Results for crystals that contain lanthanum: minimum optical phonon frequency, volume per atom and maximum zone-centre phonon frequency without LO shift

For 12 crystals that contain lanthanum, the minimum optical phonon frequency, volume per atom and maximum zone-centre phonon frequency without LO shift were calculated with MACE-MPA-0 using MACE. The results are tabulated below.

<table>
<tr><th>crystal</th><th>min. optical phonon at Γ (cm⁻¹)</th><th>volume per atom (Å³)</th><th>max. phonon at Γ, no LO shift (cm⁻¹)</th></tr>
<tr><td>LaH3 (Fm-3m)</td><td>386.38</td><td>10.8</td><td>954.92</td></tr>
<tr><td>LaHfAlPbO6 (F-43m)</td><td>-174.61</td><td>12.6</td><td>775.57</td></tr>
<tr><td>LaYTi2O6 (Fm-3m)</td><td>-218.37</td><td>12.1</td><td>741.97</td></tr>
<tr><td>La4CoPdO8 (C2/m)</td><td>-159.53</td><td>15.3</td><td>699.53</td></tr>
<tr><td>La2MnAlO6 (C2/m)</td><td>25.45</td><td>12.0</td><td>611.97</td></tr>
<tr><td>LaGaO3 (cubic perovskite)</td><td>36.78</td><td>12.0</td><td>611.21</td></tr>
<tr><td>LaTiBi2O6 (P3m1)</td><td>-183.06</td><td>14.8</td><td>600.01</td></tr>
<tr><td>La4Pt3O10 (I4/mmm)</td><td>-209.29</td><td>14.0</td><td>582.54</td></tr>
<tr><td>LaYO3 (R3c)</td><td>109.27</td><td>16.1</td><td>562.27</td></tr>
<tr><td>LaLuY2O6 (Cm)</td><td>68.83</td><td>14.3</td><td>561.56</td></tr>
<tr><td>La4Se3O3 (P2/m)</td><td>-130.28</td><td>23.2</td><td>351.56</td></tr>
<tr><td>LaNbS4 (I-4m2)</td><td>-202.67</td><td>28.8</td><td>318.97</td></tr>
</table>

In general, the volume per atom was smaller where the maximum zone-centre phonon frequency without LO shift was higher. Against this, La4CoPdO8 had a higher maximum zone-centre phonon frequency without LO shift than La4Pt3O10 (699.53 cm⁻¹ and 582.54 cm⁻¹), while its volume per atom was larger (15.3 Å³ and 14.0 Å³). The volume per atom was largest for LaNbS4, with 28.8 Å³, and smallest for LaH3, with 10.8 Å³. The phonon frequencies were listed in the table, with imaginary frequencies given as negative values. Any such value showed that the structure was unstable in the form computed.